Calculated substitution energy and density of states near the Fermi level of point defects in crystals that contain tin

Calculated values of substitution energy and density of states near the Fermi level are given below for 10 point defects in crystals that contain tin. All were obtained with LDA in VASP.

| crystal | crystal structure | defect | substitution energy (eV) | DOS within 0.4 eV of the Fermi level (states/eV per atom) |
|---|---|---|---|---|
| Si2GeSn | P3m1 | As-doped, cell of 32 atoms | 0.121 | 0.15 |
| Si5Sn3 | R3m | P-doped, +1.6% biaxial strain in the (0001) plane, cell of 32 atoms | 0.217 | 0.12 |
| Li2AgSn | Heusler | Cd-doped, cell of 32 atoms | 0.242 | 0.26 |
| Mg2SnPCl3 | P4/mmm | S-doped, cell of 28 atoms | -0.494 | 0.14 |
| Cu3Ag3Sn2 | Pmm2 | Cd-doped, −0.75% biaxial strain in the (100) plane, cell of 32 atoms | 0.393 | 0.26 |
| Zr4CdSnC2 | P-6m2 | Pb-doped, cell of 32 atoms | 0.458 | 0.49 |
| Si3Ge4Sn | P3m1 | P-doped, cell of 32 atoms | -0.071 | 0.14 |
| Ge5Sn | P3m1 | Ga-doped, cell of 24 atoms | -0.284 | 0.11 |
| AgAu2Sn | P-6m2 | As-doped, cell of 32 atoms | 0.619 | 0.45 |
| Ge3Sn | R3m | Sb-doped, +0.5% biaxial strain in the (0001) plane, cell of 28 atoms | 0.495 | 0.15 |

A general tendency is seen: as the substitution energy becomes higher, the density of states near the Fermi level mostly becomes higher too. An exception is seen for Sb-doped Ge3Sn and Cd-doped Li2AgSn: Sb-doped Ge3Sn has the higher substitution energy of the two (0.495 eV against 0.242 eV), yet its density of states near the Fermi level is lower (0.15 states/eV per atom against 0.26 states/eV per atom). Values of the density of states near the Fermi level range from 0.11 states/eV per atom for Ga-doped Ge5Sn to 0.49 states/eV per atom for Pb-doped Zr4CdSnC2.